# Crystals with the rock-salt structure that contain sulfur: elastic constant C44, Young's modulus and elastic constant C12

This table covers 10 crystals with the rock-salt structure that contain sulfur. Listed are elastic constant C44, Young's modulus and elastic constant C12, calculated at the SevenNet-l3i5 level with SevenNet.

```
crystal  C44 (GPa)  Young's modulus (GPa)  C12 (GPa)
InS           11.7                  49.29      23.63
SnS           12.0                  58.58      25.54
LaS           14.0                  79.40      33.28
LuS           14.6                  81.09      49.92
PbS           15.9                  64.78      21.48
ErS           18.0                  90.38      51.25
PtS           21.8                  39.45     126.93
MnS           33.9                  95.39      14.95
ZnS           46.2                  84.90      76.19
MgS           47.2                 107.89      47.62
```

Elastic constant C44 generally follows Young's modulus: crystals whose Young's modulus is higher mostly have a higher elastic constant C44. Compare LaS and PtS: LaS has the higher Young's modulus (79.40 GPa, 39.45 GPa), yet its elastic constant C44 of 14.0 GPa is lower than that of PtS, 21.8 GPa.